### Defect formation energy and maximum shift of a host atom for a set of gallium interstitials in crystals that contain nitrogen

This entry collects calculated values of the defect formation energy and maximum shift of a host atom for 10 gallium interstitials in crystals that contain nitrogen. All calculations were carried out in VASP 6.6.1 at the PBEsol level.

| crystal | crystal structure | defect | defect formation energy (eV) | max. shift of a host atom (Å) |
|---|---|---|---|---|
| Al2Ga3P4N | R3m | Ga interstitial, cell of 31 atoms | 0.513 | 0.882 |
| GaInSbN | R3m | Ga interstitial, cell of 29 atoms | 1.402 | 1.928 |
| GaInAsN | P3m1 | Ga interstitial, cell of 37 atoms | 2.026 | 0.151 |
| GaIn5N6 | P3m1 | Ga interstitial, cell of 37 atoms | 3.243 | 1.312 |
| Sc5GaN6 | Amm2 | Ga interstitial, cell of 25 atoms | 4.119 | 0.924 |
| GaInN2 | P-4m2 | Ga interstitial, cell of 33 atoms | 5.144 | 1.079 |
| GaIn2N3 | Pm | Ga interstitial, cell of 25 atoms | 5.287 | 2.010 |
| Ga4InN5 | I-4 | Ga interstitial, cell of 31 atoms | 6.906 | 1.175 |
| GaN | wurtzite | Ga interstitial, cell of 37 atoms | 8.310 | 0.822 |
| GaAl3N4 | P3m1 | Ga interstitial, +3% biaxial strain in the (0001) plane, cell of 33 atoms | 8.326 | 0.860 |

The values of the maximum shift of a host atom and of the defect formation energy appear largely unrelated in the present selection. Among the crystals listed, the Ga interstitial in GaIn2N3 has the largest maximum shift of a host atom, at 2.010 Å, and the Ga interstitial in GaInAsN the smallest, at 0.151 Å.

The defects are neutral, and their energies refer to atoms exchanged with the pure elements.